# Calculated band gap, ionisation energy and electron affinity of films that contain oxygen

The table lists the band gap, ionisation energy and electron affinity of 8 films that contain oxygen, calculated with RPBE in SIESTA. The crystal structures had been relaxed with PBE before these calculations.

```
crystal       crystal structure    film  band gap (eV)  ionisation energy (eV)  electron affinity (eV)
SnSiO4(100)              Pmn2_1   9.0 Å           0.21                    6.01                    5.79
HfO2(001)                P2_1/c   7.9 Å           4.37                    6.88                    2.51
Ag2CO3(001)              P2_1/m  15.0 Å           0.89                    5.88                    4.99
YTaO4(100)                 P2_1   5.2 Å           3.01                    6.38                    3.37
HfSiO4(001)              I4_1/a  10.5 Å           4.54                    7.19                    2.65
SrZrO3(001)                Pnma   5.8 Å           3.66                    4.86                    1.20
MoPbO4(001)              I4_1/a   6.2 Å           3.08                    6.95                    3.88
YAlO3(11-20)               R-3c   8.0 Å           3.97                    6.13                    2.15
```

In general, the band gap was smaller where the electron affinity was larger. An exception appeared between HfSiO4(001) and SrZrO3(001). The electron affinity was 2.65 eV for HfSiO4(001) and 1.20 eV for SrZrO3(001), but the band gap was 4.54 eV and 3.66 eV, so the band gap of HfSiO4(001) was larger. Of all entries, SnSiO4(100) gave the largest electron affinity (5.79 eV) and SrZrO3(001) the smallest (1.20 eV).